## Calculated volume per atom and density for crystals that contain antimony

This table covers 14 crystals that contain antimony. It shows volume per atom and density. These were computed with PET-OMAD-S, using UPET.

```
crystal         structure  volume per atom (Å³)  density (g/cm³)
AlIn3Sb3P            Pmm2                30.684             5.19
LiZnSb       half-Heusler                20.790             5.17
KNaNbSbO6           F-43m                12.428             4.98
GeSb            rock salt                23.512             6.86
BaCd2Sb2            P-3m1                31.416             6.40
Al6Sb5As               Pm                28.015             4.18
Al2In2SbAs3           R3m                27.090             4.83
LaIn2SbO6           P-3m1                15.251             6.38
CuAuSb               Pmm2                18.145            11.66
Al2Ga3SbN6           P3m1                11.975             5.42
Ag3Sb                Pmm2                18.859             9.80
Zn2Sn2SbP3             C2                24.131             5.01
Al5SbAsP3              Pm                22.440             3.14
Ga4InSb2As3            Cm                25.982             5.51
```

Sorting by volume per atom gives no clear order in density. The two look unrelated in this set. Recall the formula. Density equals mean atomic mass over volume per atom. Mass in u, volume in Å³, factor 1.6605 for g/cm³. The largest volume per atom in the table belongs to BaCd2Sb2. The smallest belongs to Al2Ga3SbN6.